# Computed bulk modulus, transverse speed of sound and density of crystals that contain antimony

The values of bulk modulus, transverse speed of sound and density shown here for 10 crystals that contain antimony come from PET-OMAD-S calculations carried out in UPET 0.3.1.

| crystal | structure | bulk modulus (GPa) | transverse speed of sound (km/s) | density (g/cm³) |
|---|---|---|---|---|
| Al3In2Sb2P3 | Cm | 61.3 | 2.678 | 4.20 |
| AlGa10SbP12 | P1 | 73.1 | 2.588 | 4.06 |
| AlSb | wurtzite | 52.3 | 2.514 | 4.24 |
| Al4Bi2SbAs | P-42m | 48.4 | 2.181 | 5.21 |
| Ga3In2Sb2As3 | Imm2 | 52.2 | 2.128 | 5.54 |
| LaSb2As3 | P-6m2 | 63.7 | 1.963 | 6.50 |
| CuSbS2 | R-3m | 85.7 | 1.954 | 5.75 |
| SrHfSb2Te2 | P4mm | 49.5 | 1.790 | 7.70 |
| In3Ag3SnSb | Pm | 58.3 | 1.191 | 8.28 |
| Cd4AgAu3Sb4 | P-43m | 76.0 | 1.128 | 9.65 |

The density and the transverse speed of sound run roughly against each other in this table, in that a higher density usually comes with a lower transverse speed of sound. This does not hold for Al3In2Sb2P3 and AlGa10SbP12. The density of Al3In2Sb2P3 is higher (4.20 g/cm³ against 4.06 g/cm³), but its transverse speed of sound of 2.678 km/s is higher than the 2.588 km/s of AlGa10SbP12. Al3In2Sb2P3 has the highest transverse speed of sound in the table, at 2.678 km/s, while Cd4AgAu3Sb4 has the lowest transverse speed of sound, at 1.128 km/s. Taking only the 4 crystals that contain aluminium, the mean transverse speed of sound is 2.490 km/s. For the others it is 1.692 km/s.